**Calculated distance to the site's neighbours and maximum gap near the Fermi level of point defects in crystals that contain aluminium**

For each of the 6 point defects in crystals that contain aluminium below, the distance to the site's neighbours and maximum gap near the Fermi level were calculated with PBEsol, using ABINIT 10.8.3.

```
crystal,crystal structure,defect,mean distance to neighbours (Å),max. gap near the Fermi level (eV)
Al3Ga3PN5,P1,20% S,2.3557,1.573
GaAlN2,P3m1,"Sn-doped, cell of 36 atoms",2.1069,2.299
Ga3AlN4,P-43m,16.7% Sn,2.0878,1.577
ScAlIn2O6,R3,"Sn-doped, cell of 40 atoms",2.0927,2.396
HgAl2Se4,C2,"25% Sn, +3% biaxial strain in the (110) plane",2.6959,0.569
AlGaB2N4,P3m1,"Si-doped, cell of 32 atoms",1.7469,3.654
```

As a rule, though not always, a larger distance to the site's neighbours comes with a smaller maximum gap near the Fermi level. Compare Sn-doped GaAlN2 and Ga3AlN4 with 16.7% Sn: the distance to the site's neighbours is larger for Sn-doped GaAlN2 (2.1069 Å as opposed to 2.0878 Å), yet the maximum gap near the Fermi level of Sn-doped GaAlN2 is larger, at 2.299 eV against 1.577 eV. The maximum gap near the Fermi level ranges from 0.569 eV for HgAl2Se4 with 25% Sn to 3.654 eV for Si-doped AlGaB2N4.